## A table of maximum atomic spin moment and work function for films that contain manganese

We calculated the maximum atomic spin moment and work function of 13 films that contain manganese with r2SCAN, using VASP 6.6.1, and collect the results here. We took the structures as relaxed with PBEsol and did not relax them again.

```
crystal	crystal structure	film	max. spin moment of an atom (μB)	work function (eV)
MnGaNi2(100)	I4/mmm	5.6 Å	4.1	4.38
MnNi2Sb(110)	Heusler	6.3 Å	4.1	4.54
MnAlPt(11-20)	P6_3/mmc	6.4 Å	4.0	4.73
Mn2CoPd(110)	P4/mmm	4.1 Å	3.9	4.39
Mn3Sb2P(10-10)	–	10 Å, P at the surface	3.7	4.72
Mn3Sn(0001)	P6_3/mmc	4.2 Å	3.5	4.24
LiMnAs(100)	P4/nmm	3.8 Å	3.5	3.41
MnSn2(101)	I4/mcm	6.2 Å	3.5	4.31
SrMn2P2(11-20)	P-3m1	3.8 Å	3.2	2.92
MnS2(001)	Pa-3	10.9 Å	3.2	4.64
CaMn2P2(11-20)	P-3m1	3.7 Å	3.2	3.40
MnCrAl2Ge2(100)	–	8 Å, Cr at the surface	3.1	4.57
MnFe2(001)	Fmmm	6.0 Å	2.6	4.90
```

Across the table, the maximum atomic spin moment does not follow the work function in any obvious way. The work function of MnNi2Sb(110) (4.54 eV) is close to that of MnCrAl2Ge2(100) (4.57 eV), yet their maximum atomic spin moment differs clearly, at 4.1 μB and 3.1 μB.